Crystals of three elements: shear modulus, bulk modulus and volume per atom

Here are 10 crystals of three elements. The columns show shear modulus, bulk modulus and volume per atom. These are calculated values. The method is PBE, and the program is the unnamed code.

```
crystal             shear modulus (GPa)  bulk modulus (GPa)  volume per atom (Å³)
Sc3Al2N5 (I4/mmm)                157.82                 206                10.420
Ti5SnN6 (C2/m)                   149.25                 231                10.229
Mg2SnO4 (Pbam)                    76.82                 131                11.509
ZnSiO3 (R-3)                      57.79                 179                 9.323
Ga3As2P (P3m1)                    44.14                  66                22.724
Ga2SbP (Pmc2_1)                   36.64                  57                25.056
Na4LiH5 (I4/mmm)                  21.04                  24                13.042
Ge2Pb3C (P3m1)                    18.01                  42                28.668
Ba6GaN5 (P6_3/mcm)                12.96                  51                25.162
LiAg3O2 (R-3m)                     6.61                  66                16.737
```

The top value of the volume per atom belongs to Ge2Pb3C: 28.668 Å³. The bottom value belongs to ZnSiO3: 9.323 Å³. The bulk modulus and the volume per atom tend to move in opposite directions. A higher bulk modulus usually comes with a smaller volume per atom. An exception is Ga2SbP compared with Na4LiH5. Its bulk modulus is higher: 57 GPa versus 24 GPa. Its volume per atom is larger: 25.056 Å³ versus 13.042 Å³.